**Log entry: ionisation energy, electron affinity and minimum direct gap of films that contain oxygen**

Calculated values, PBE0@PBE in GPAW: ionisation energy, electron affinity and minimum direct gap for 13 films that contain oxygen, one row per crystal. Before these runs, the structures were relaxed with PBEsol.

```
crystal          crystal structure                    film  ionisation energy (eV)  electron affinity (eV)  minimum direct gap (eV)
SiO2(001)                        –   9 Å, O at the surface                    9.87                     3.5                     6.36
ZrGeO4(001)                 I4_1/a                   5.3 Å                    9.09                     2.7                     6.60
Ga2O3(100)                    C2/m                  11.9 Å                    8.78                     4.1                     4.73
MgWO4(001)                    P2/c                   7.4 Å                    8.51                     3.2                     5.43
Si5S2O8(001)                     –   9 Å, S at the surface                    8.30                     3.3                     5.00
AlInO3(100)                   C2/m                  18.9 Å                    8.19                     3.3                     4.93
Al3GaO6(0001)                    –  9 Å, Ga at the surface                    8.10                     1.6                     6.51
GeSnO4(001)                P-42_1m                  18.3 Å                    7.61                     5.1                     2.53
Ta2O5(010)                    Cmmm                  13.0 Å                    7.21                     3.8                     4.45
LiInO2(11-20)                 R-3m                   9.5 Å                    7.11                     3.2                     3.89
La2CdSnO6(001)              P2_1/c                   9.0 Å                    6.97                     3.0                     4.01
Li3Al2GaO6(100)               C2/m                   8.7 Å                    6.76                     1.9                     4.88
Mg2CdO3(110)                I4/mmm                   8.9 Å                    6.15                     2.5                     4.41
```

I see a tendency for the ionisation energy to be higher where the minimum direct gap is larger. Compare Al3GaO6(0001) and Ga2O3(100). The minimum direct gap of Al3GaO6(0001) is larger (6.51 eV against 4.73 eV), and still its ionisation energy is lower (8.10 eV against 8.78 eV). Of all rows, ZrGeO4(001) shows the largest minimum direct gap, at 6.60 eV. The smallest minimum direct gap belongs to GeSnO4(001), at 2.53 eV.